**Calculated net spin moment per atom and mean nearest-neighbour distance of films that contain platinum**

The table lists the net spin moment per atom and mean nearest-neighbour distance of 16 films that contain platinum, all calculated with PBEsol in Quantum ESPRESSO 7.5.

| crystal | crystal structure | film | net moment per atom (μB) | mean nearest-neighbour distance (Å) |
|---|---|---|---|---|
| Co5Pt(001) | P2/m | 18.4 Å | 1.5 | 2.45 |
| CoNiPt(11-20) | P3m1 | 5.2 Å | 1.0 | 2.38 |
| FeCo2Pt(001) | – | 9 Å, Fe at the surface | 1.7 | 2.45 |
| Ni2Pt(001) | – | 10 Å, Pt at the surface | 0.5 | 2.45 |
| CoPtO2(11-20) | R-3m | 8.4 Å | 0.1 | 1.89 |
| Ni3PdPt(100) | – | 7 Å, Pt at the surface | 0.6 | 2.49 |
| Fe2Co2NiPt(010) | Amm2 | 3.6 Å | 1.8 | 2.41 |
| NiPt2(0001) | CdI2 type | 6.5 Å | 0.5 | 2.57 |
| FeCoPt2(110) | – | 8 Å, Co at the surface | 1.4 | 2.54 |
| AlCoPt(100) | I4mm | 6.9 Å | 0.5 | 2.40 |
| Fe2CoPt(110) | Pmmm | 6.3 Å | 2.0 | 2.44 |
| CoNi2Pt2(010) | Imm2 | 7.2 Å | 0.8 | 2.43 |
| FeNiPt2(110) | – | 8 Å, Ni at the surface | 1.1 | 2.53 |
| NiPt(110) | P4/mmm | 5.7 Å | 0.6 | 2.56 |
| CoPt2Ir(010) | – | 8 Å, Co at the surface | 0.6 | 2.55 |
| CrPtTe2(11-20) | P-3m1 | 6.2 Å | 0.8 | 2.67 |

The net spin moment per atom ranged from 0.1 μB for CoPtO2(11-20) to 2.0 μB for Fe2CoPt(110). No clear relation between the mean nearest-neighbour distance and the net spin moment per atom was seen in this table. Splitting the table into the 5 crystals that contain iron and the rest gave mean net spin moments per atom of 1.6 μB and 0.7 μB. Although FeCo2Pt(001) and CoNi2Pt2(010) were almost equal in mean nearest-neighbour distance (2.45 Å and 2.43 Å), their net spin moment per atom was not: 1.7 μB for FeCo2Pt(001) and 0.8 μB for CoNi2Pt2(010).